## Table of elastic constant C13, density and formation energy for crystals that contain cadmium

We ran PET-OMat-S+D3(BJ) calculations in UPET for 10 crystals that contain cadmium. The table shows the resulting elastic constant C13, density and formation energy.

| crystal | C13 (GPa) | density (g/cm³) | formation energy (eV/atom) |
|---|---|---|---|
| Cs2Cd3SeN2 (P6/mmm) | 5.0 | 4.1 | 0.1686 |
| Cd2AsI (R3m) | 8.8 | 5.4 | -0.2703 |
| Cd2AsBr (R3m) | 11.9 | 5.1 | -0.3316 |
| CdTe (wurtzite) | 27.9 | 5.7 | -0.3515 |
| Cd4Te2SeS (R3m) | 31.7 | 5.5 | -0.4541 |
| Cd2Sb2Te5 (P-3m1) | 35.3 | 6.9 | -0.2084 |
| CdHg4Te5 (I-4m2) | 35.6 | 7.3 | -0.1368 |
| Cd5TeSe2S2 (R3m) | 37.0 | 5.3 | -0.5414 |
| Cd3HgSeS3 (P3m1) | 40.2 | 5.6 | -0.5228 |
| MgCd4TeS4 (I-4m2) | 48.6 | 4.6 | -0.7599 |

In this table, the formation energy tends to drop as the elastic constant C13 rises. CdHg4Te5 and Cd2AsBr go against this tendency. CdHg4Te5 has the higher elastic constant C13 (35.6 GPa against 11.9 GPa), but its formation energy is higher (-0.1368 eV/atom against -0.3316 eV/atom).

The comparison of Cd2Sb2Te5 with CdTe gives one more exception. Here Cd2Sb2Te5 has the higher elastic constant C13 of the two, at 35.3 GPa compared with 27.9 GPa. But Cd2Sb2Te5 has a higher formation energy, at -0.2084 eV/atom compared with -0.3515 eV/atom for CdTe. Of all entries, MgCd4TeS4 has the highest elastic constant C13, 48.6 GPa. Cs2Cd3SeN2 has the lowest one, 5.0 GPa. The 6 crystals that contain tellurium have a mean elastic constant C13 of 36.0 GPa. The others average 16.5 GPa.